# Crystals that contain carbon: calculated minimum optical phonon frequency, elastic constant C44 and elastic constant C33

The following table summarises minimum optical phonon frequency, elastic constant C44 and elastic constant C33 for 9 crystals that contain carbon. The values were computed in MACE at the MACE-MPA-0 level.

```
crystal,structure,min. optical phonon at Γ (cm⁻¹),C44 (GPa),C33 (GPa)
HfVC,P3m1,144.8,41.6,296.5
NbSi3C4,P-4m2,132.8,56.6,293.9
Ru4Si3C,R3,124.0,53.6,329.6
TaAlWC,R3m,104.8,29.7,304.2
Ta2Nb2SiC3,R3m,72.4,78.6,307.4
ZrHf5C2N4,P-3m1,66.1,166.7,460.7
Ti3Al2Mo3C4,P3m1,63.0,124.9,295.6
TiTa6SiC4,P-6m2,41.1,92.5,371.9
Zr2PC,P4/mmm,-78.7,80.0,369.1
```

Crystals with a higher elastic constant C44 tend to have a lower minimum optical phonon frequency, though not without exceptions. One departure from this is found for ZrHf5C2N4 compared with Zr2PC. The elastic constant C44 is higher for ZrHf5C2N4 (166.7 GPa against 80.0 GPa), but the minimum optical phonon frequency is higher (66.1 cm⁻¹ against -78.7 cm⁻¹).

Values of the minimum optical phonon frequency range from -78.7 cm⁻¹ for Zr2PC to 144.8 cm⁻¹ for HfVC. A similar elastic constant C44 does not imply a similar minimum optical phonon frequency: Ta2Nb2SiC3 and Zr2PC, with 78.6 GPa and 80.0 GPa, have a minimum optical phonon frequency of 72.4 cm⁻¹ and -78.7 cm⁻¹, respectively.

In the table of phonon frequencies, negative values are used to denote imaginary frequencies. Where these appear, the structure is not stable in this form.